The density, volume per atom and formation energy shown below were computed for 8 crystals that contain chromium using SevenNet-0 in SevenNet 0.13.0. The column for mean atomic mass is derived from the chemical formula rather than from the calculations.

| crystal | density (g/cm³) | mean atomic mass (u) | volume per atom (Å³) | formation energy (eV/atom) |
|---|---|---|---|---|
| VCrB2 (Cm) | 5.9 | 31 | 8.74 | -0.752 |
| CrP (Pnma) | 5.7 | 41 | 12.19 | -0.629 |
| TiNbCr2C2 (P4mm) | 6.8 | 45 | 11.01 | -0.491 |
| Ti4CrFe2Co (R3m) | 6.5 | 52 | 13.22 | -0.403 |
| TaNbCrN3 (Imm2) | 9.9 | 61 | 10.32 | -0.773 |
| HfCrN2 (P-6m2) | 10.3 | 65 | 10.41 | -0.942 |
| TaNbCr4 (F-43m) | 9.5 | 80 | 14.00 | -0.197 |
| Cr2PtW (Ama2) | 14.3 | 121 | 14.03 | -0.096 |

- At one end of the range stands Cr2PtW, with a volume per atom of 14.03 Å³, and at the other VCrB2, with 8.74 Å³.
- In most cases, a crystal with a larger volume per atom than another also has a higher formation energy.
- An example of an exception is provided by HfCrN2 and VCrB2. The volume per atom is larger for HfCrN2 (10.41 Å³) than for VCrB2 (8.74 Å³), but the formation energy is lower for HfCrN2, at -0.942 eV/atom against -0.752 eV/atom.

These results do not establish that each crystal can actually be made. Some of the structures considered exist only on paper.